Films with (110) faces and their calculated maximum atomic spin moment and surface energy

Below, maximum atomic spin moment and surface energy for 14 films with (110) faces. All of it was calculated in VASP at the PBEsol level.

```
crystal           crystal structure    film  max. spin moment of an atom (μB)  surface energy (J/m²)
Rb2CuBr2Cl2(110)               Cmce   9.8 Å                              0.46                   0.16
TiAu(110)                      Pmma   7.3 Å                              0.72                   1.81
La2Co3(110)                    Cmce   8.5 Å                              1.09                   1.36
Co2NiMo2(110)                I4/mmm   5.5 Å                              1.42                   2.99
Nb2CrFe(110)                 P4/mmm   6.5 Å                              1.43                   2.75
Co(110)                         fcc   7.4 Å                              1.81                   2.87
CoNi(110)                    P4/mmm   8.6 Å                              1.89                   2.80
AlFe2Co(110)                 P4/mmm   7.7 Å                              2.41                   2.35
Fe3Co(110)                   P4/mmm   5.9 Å                              2.68                   2.80
TiMnRhGe(110)                 F-43m  12.6 Å                              2.78                   2.17
FeCo(110)                 CsCl type   6.0 Å                              2.81                   2.64
Fe2PdRu(110)                 P4/mmm   6.3 Å                              3.06                   2.20
MnNi2Ge(110)                Heusler   6.1 Å                              3.74                   1.61
MnFeNiPd(110)                  P4mm   7.6 Å                              3.96                   2.03
```

- Plot surface energy against maximum atomic spin moment for this set and you get a scatter without an obvious trend.
- The 7 crystals that contain cobalt have a mean surface energy of 2.54 J/m². For the others it is 1.82 J/m².
- Looking at surface energy, the range runs from 0.16 J/m² for Rb2CuBr2Cl2(110) up to 2.99 J/m² for Co2NiMo2(110).